## Density of states near the Fermi level and work function of films that contain silicon

This table covers 11 films that contain silicon. It gives their density of states near the Fermi level and work function, calculated with PBE. The program was SIESTA 5.4.2. The crystal structures were relaxed beforehand with a different method, PBEsol.

| crystal | crystal structure | film | DOS within 0.2 eV of the Fermi level (states/eV per atom) | work function (eV) |
|---|---|---|---|---|
| CsFe2SiAs(100) | I4mm | 3.7 Å | 1.1 | 3.78 |
| Ta3Si2Ge4(001) | C222 | 6.7 Å | 1.0 | 4.05 |
| Ta2Si(101) | I4/mcm | 7.8 Å | 0.8 | 3.75 |
| Zr2Si(101) | I4/mcm | 10.3 Å | 0.8 | 2.87 |
| HfCoNiSi2(100) | I-4m2 | 7.4 Å | 0.7 | 4.18 |
| WMoSi4(010) | P2_1/m | 6.8 Å | 0.6 | 4.12 |
| TiSiGe(100) | Fdd2 | 4.9 Å | 0.5 | 4.56 |
| Si3C(11-20) | P3m1 | 5.0 Å | 0.5 | 5.03 |
| LaCu2Si2(100) | I4/mmm | 4.1 Å | 0.4 | 3.53 |
| Ni2Pd3PtSi3(010) | Amm2 | 5.3 Å | 0.3 | 4.52 |
| YAgSi(10-10) | P-62m | 18.0 Å | 0.2 | 2.46 |

The work function does not predict the density of states near the Fermi level here. No clear tendency is visible. The work function is almost equal for Ta3Si2Ge4(001) (4.05 eV) and WMoSi4(010) (4.12 eV). The density of states near the Fermi level is not: 1.0 states/eV per atom against 0.6 states/eV per atom. The largest work function belongs to Si3C(11-20), at 5.03 eV. The smallest work function belongs to YAgSi(10-10), at 2.46 eV.